# Crystals that contain chromium, computed maximum atomic spin moments

For 18 crystals that contain chromium, the maximum atomic spin moments were calculated with r2SCAN using VASP 6.6.1. The results are collected in the following table. Prior to these calculations, all structures had been relaxed using PBE+U. The column for mean atomic mass requires no calculation of the kind described above. It is determined by the formula.

| crystal | structure | max. spin moment of an atom (μB) | mean atomic mass (u) |
|---|---|---|---|
| MgVCrO5 | C2/c | 1.85 | 26 |
| Mg5ZrCr4O15 | Pmm2 | 2.02 | 26 |
| CrAg2SnO5 | P1 | 2.05 | 52 |
| Ba2CaCr2O7 | Cmcm | 2.07 | 44 |
| Na6CrO5 | Cmcm | 2.11 | 22 |
| CrAg2I6O18 | R-3 | 2.11 | 49 |
| Na2Ti7Cr2O19 | C2/m | 2.13 | 26 |
| SrCr3Pb2O9 | Fmm2 | 2.70 | 53 |
| Li3Cr2O5 | Cm | 2.71 | 20 |
| Sr3Cr2O5F2 | I4/mmm | 2.74 | 40 |
| Cr2Ag6GeF18 | P321 | 2.76 | 43 |
| Cr7Ag6O14 | R-3 | 2.87 | 46 |
| K2VCrF8 | P2/c | 2.88 | 28 |
| CrCu2OF4 | Cmcm | 2.96 | 34 |
| Cr2Al4O9 | Pbam | 2.97 | 24 |
| Mg2Nb2CrO8 | C2/c | 3.61 | 32 |
| ZnCrFeO4 | Imma | 4.12 | 34 |
| Zn2CrFeO5 | P6_3/mmc | 4.13 | 35 |

The table does not suggest any clear connection between the mean atomic mass and the maximum atomic spin moment.

These results do not indicate whether every crystal listed can be prepared, and some are purely hypothetical.